### Calculated density of states near the Fermi level, maximum zone-centre phonon frequency without LO shift and mean nearest-neighbour distance of crystals of space group P6_3/mmc

We collect here the density of states near the Fermi level, maximum zone-centre phonon frequency without LO shift and mean nearest-neighbour distance of 9 crystals of space group P6_3/mmc. PBEsol calculations in VASP provide every value.

```
crystal,DOS within 0.2 eV of the Fermi level (states/eV per atom),"max. phonon at Γ, no LO shift (cm⁻¹)",mean nearest-neighbour distance (Å)
TaN,0.218,598,2.2102
TiGe,0.273,332,2.5010
YGaAu,0.450,206,2.7595
Ir2CS,0.531,382,2.2601
NbPt3,0.644,191,2.7461
Co,0.909,252,2.4399
VCoGe,1.020,303,2.4087
YTi2N,1.074,567,2.3294
ScTi2N,1.109,565,2.3176
```

The maximum zone-centre phonon frequency without LO shift ranges from 191 cm⁻¹ for NbPt3 to 598 cm⁻¹ for TaN. The maximum zone-centre phonon frequency without LO shift and the mean nearest-neighbour distance mostly move in opposite directions in this table. Compare YTi2N with Ir2CS: the maximum zone-centre phonon frequency without LO shift of YTi2N, 567 cm⁻¹, exceeds that of Ir2CS, 382 cm⁻¹, yet the mean nearest-neighbour distance of YTi2N, 2.3294 Å, is larger than the 2.2601 Å of Ir2CS. A mean maximum zone-centre phonon frequency without LO shift of 577 cm⁻¹ characterizes the 3 crystals that contain nitrogen, while the remaining crystals average 278 cm⁻¹.